### Table of formation energy, volume per atom, density and shear modulus for crystals that contain selenium

Calculations with MACE-MPA-0 in MACE supplied the formation energy, volume per atom, density and shear modulus of the 12 crystals that contain selenium shown in the table.

| crystal | structure | formation energy (eV/atom) | volume per atom (Å³) | density (g/cm³) | shear modulus (GPa) |
|---|---|---|---|---|---|
| Rb4ZrSe4 | P-43m | -1.2444 | 37.880 | 3.65 | 9 |
| Ca2MgSe3 | Cc | -1.5893 | 32.689 | 2.89 | 7 |
| Cd2Pb3Te4Se | R-3m | -0.4117 | 31.568 | 7.55 | 16 |
| SnPb4Se5 | I4/mmm | -0.5456 | 29.714 | 7.50 | 21 |
| Mg2InAgSe4 | Cm | -0.8265 | 28.087 | 4.34 | 14 |
| Zn4Hg4Te3SeS4 | P3m1 | -0.3796 | 27.595 | 6.22 | 17 |
| MgCd3Se2S2 | Cmm2 | -0.8065 | 27.429 | 4.42 | 15 |
| K2FeCoSe4 | C2 | -0.6261 | 26.865 | 3.93 | 7 |
| Zn4Te2SeS | P3m1 | -0.5779 | 25.842 | 5.04 | 20 |
| LiGaSe2 | I-42d | -0.9265 | 24.188 | 4.03 | 18 |
| Zn2SeS | R3m | -0.7577 | 21.953 | 4.57 | 29 |
| Lu4TiSe4O4 | C2/m | -2.7440 | 18.294 | 7.87 | 45 |

On the whole, the shear modulus increases with the density, though the trend admits exceptions. Take Cd2Pb3Te4Se and Zn2SeS. The density of Cd2Pb3Te4Se is higher, 7.55 g/cm³ against 4.57 g/cm³, but its shear modulus, 16 GPa, is lower than that of Zn2SeS, 29 GPa.